The minimum direct gap and mean nearest-neighbour distance of films that contain aluminium from calculation

All values in the table were calculated with PBEsol in Quantum ESPRESSO 7.5 and give the minimum direct gap and mean nearest-neighbour distance of 8 films that contain aluminium.

```
crystal          crystal structure    film  minimum direct gap (eV)  mean nearest-neighbour distance (Å)
Al2AsP(110)                 Pmn2_1  13.6 Å                     1.63                                2.363
GaAl3N4(010)                    Cm   4.7 Å                     1.83                                1.834
AlIn2Sb3(11-20)               P3m1   4.5 Å                     1.33                                2.705
Al5GaN6(10-10)                P31m   4.7 Å                     1.96                                1.831
GaAlN2(11-20)                 P3m1   7.9 Å                     2.14                                1.862
InAlN2(110)                 P4/mmm   4.4 Å                     1.60                                2.065
Al2O3(0001)                 P3_121   5.5 Å                     3.62                                1.697
AlInSbN(11-20)                P3m1   3.9 Å                     1.51                                2.065
```

The mean nearest-neighbour distance is largest for AlIn2Sb3(11-20) (2.705 Å) and smallest for Al2O3(0001) (1.697 Å). As a tendency, a smaller mean nearest-neighbour distance is found together with a larger minimum direct gap. One exception is Al2AsP(110), whose minimum direct gap (1.63 eV) is larger than that of AlInSbN(11-20) (1.51 eV) while its mean nearest-neighbour distance (2.363 Å) is larger than that of AlInSbN(11-20) (2.065 Å).